The table below lists effective electron mass, volume per atom and effective hole mass for 6 crystals that contain tantalum, calculated with MS2 in VASP 6.6.1. The mean atomic mass requires no calculation of the kind described here. It is fixed by the formula.

```
crystal,structure,electron mass (mₑ),volume per atom (Å³),hole mass (mₑ),mean atomic mass (u)
KTaS3,R3m,0.47,23.3,0.687,63
K4Ta3NbS12,R3m,0.49,23.4,0.689,59
K4TaNb3S12,R3m,0.51,23.7,0.694,50
Li2TaSbO6,P4/m,0.37,11.2,1.559,41
TaSbO5,P2/m,0.29,12.2,1.593,55
Li2TaNbO6,P4/m,0.46,11.3,1.741,38
```

The largest volume per atom in the table is that of K4TaNb3S12, at 23.7 Å³, and the smallest is that of Li2TaSbO6, at 11.2 Å³. As a tendency, the crystals whose effective electron mass is larger also show a larger volume per atom. Li2TaSbO6 and TaSbO5 do not follow the tendency. The effective electron mass is 0.37 mₑ for Li2TaSbO6 and 0.29 mₑ for TaSbO5, so larger for Li2TaSbO6, while the volume per atom of Li2TaSbO6 (11.2 Å³) is smaller than that of TaSbO5 (12.2 Å³). The mean volume per atom is 23.5 Å³ among the 3 crystals that contain potassium and 11.6 Å³ among the remainder.